This table presents the shear modulus and band gap of 9 crystals that contain antimony. The values were computed with PBE+D3 using SIESTA. The mean atomic mass given in the table is derived from the composition rather than from the calculations.

<table>
<tr><th>crystal</th><th>shear modulus (GPa)</th><th>band gap (eV)</th><th>mean atomic mass (u)</th></tr>
<tr><td>In4SbAs3 (P-43m)</td><td>22.8</td><td>0.0</td><td>100.73</td></tr>
<tr><td>GaSb (zinc blende)</td><td>30.0</td><td>0.0</td><td>95.74</td></tr>
<tr><td>AlGa3Sb4 (P-43m)</td><td>30.6</td><td>0.2</td><td>90.40</td></tr>
<tr><td>Sb2IBrO2 (P4mm)</td><td>14.4</td><td>1.1</td><td>80.39</td></tr>
<tr><td>Ga3SbAs2 (I-4m2)</td><td>35.8</td><td>0.0</td><td>80.13</td></tr>
<tr><td>Al3GaSb4 (P-43m)</td><td>30.9</td><td>0.5</td><td>79.71</td></tr>
<tr><td>AlSb (zinc blende)</td><td>30.9</td><td>1.3</td><td>74.37</td></tr>
<tr><td>Al3InSb2As2 (Cmm2)</td><td>30.9</td><td>0.6</td><td>73.64</td></tr>
<tr><td>Ga3SbP2 (I-4m2)</td><td>39.6</td><td>0.5</td><td>65.48</td></tr>
</table>

Of all the entries, Ga3SbP2 shows the highest shear modulus (39.6 GPa) and Sb2IBrO2 the lowest (14.4 GPa). As a rule, those crystals whose mean atomic mass is higher have a shear modulus that is lower. An exception is GaSb compared with Sb2IBrO2. Its mean atomic mass is higher: 95.74 u versus 80.39 u. Its shear modulus is higher: 30.0 GPa versus 14.4 GPa. Sb2IBrO2 and Ga3SbAs2 have nearly the same mean atomic mass, 80.39 u and 80.13 u, yet their shear moduli differ clearly, at 14.4 GPa and 35.8 GPa. Band gaps calculated with PBE+D3 are usually smaller than measured ones.